### Computed volume per atom, maximum zone-centre phonon frequency without LO shift and minimum optical phonon frequency of crystals of space group Pm that contain phosphorus

For each of 9 crystals of space group Pm that contain phosphorus, the table gives the volume per atom, maximum zone-centre phonon frequency without LO shift and minimum optical phonon frequency as calculated with PBEsol in VASP 6.6.1.

```
crystal	volume per atom (Å³)	max. phonon at Γ, no LO shift (cm⁻¹)	min. optical phonon at Γ (cm⁻¹)
AlSb3As3P	23.00	281.44	48.4
In3SbAsP	29.25	303.77	28.4
GaIn3SbP3	26.16	320.22	30.4
Ga2Sb2AsP3	25.70	360.56	42.5
Al2In2BiP3	25.37	367.52	-29.1
SbP3	20.22	382.91	94.7
Al3SbAs3P	23.29	394.67	45.2
AlGa3As3P	22.08	412.23	72.3
Al2Ga2AsP3	20.88	430.02	70.7
```

The largest volume per atom in the table belongs to In3SbAsP (29.25 Å³), the smallest to SbP3 (20.22 Å³). Crystals with a higher minimum optical phonon frequency mostly have a smaller volume per atom. Against this trend, GaIn3SbP3 has a volume per atom of 26.16 Å³, which is larger than the 25.37 Å³ of Al2In2BiP3, although its minimum optical phonon frequency of 30.4 cm⁻¹ is higher than the −29.1 cm⁻¹ of Al2In2BiP3. Where the table shows a negative frequency, I read it as an imaginary one. It tells me that the structure, as built, is not stable.